## Crystals of two elements: calculated Young's modulus, density of states near the Fermi level and Fermi velocity

For 7 crystals of two elements, the table gives the Young's modulus, density of states near the Fermi level and Fermi velocity. These values come from calculations with r2SCAN+D3(BJ)-ATM, carried out in the unnamed plane-wave code.

\begin{tabular}{lrrrr}
\hline
crystal & structure & Young's modulus (GPa) & DOS within 0.2 eV of the Fermi level (states/eV per atom) & mean Fermi velocity (×10⁵ m/s) \\
\hline
SiSn & rock salt & 76 & 0.50 & 13.0 \\
SiSn & NiAs type & 75 & 0.47 & 10.6 \\
GaS & NiAs type & 120 & 0.27 & 8.7 \\
InSe & rock salt & 43 & 0.47 & 8.7 \\
TaC & zinc blende & 242 & 0.32 & 7.6 \\
TaC & P6\_3/mmc & 197 & 0.41 & 6.4 \\
RuSe2 & CdI2 type & 52 & 1.21 & 2.9 \\
\hline
\end{tabular}

On the whole, crystals with a higher Young's modulus have a lower density of states near the Fermi level, though there are exceptions. The tendency does not always hold. For SiSn (rock salt) the Young's modulus is 76 GPa, for InSe it is 43 GPa. The density of states near the Fermi level of SiSn (rock salt) is 0.50 states/eV per atom, which is higher than the 0.47 states/eV per atom of InSe. The Young's modulus spans from 43 GPa for InSe up to 242 GPa for TaC (zinc blende).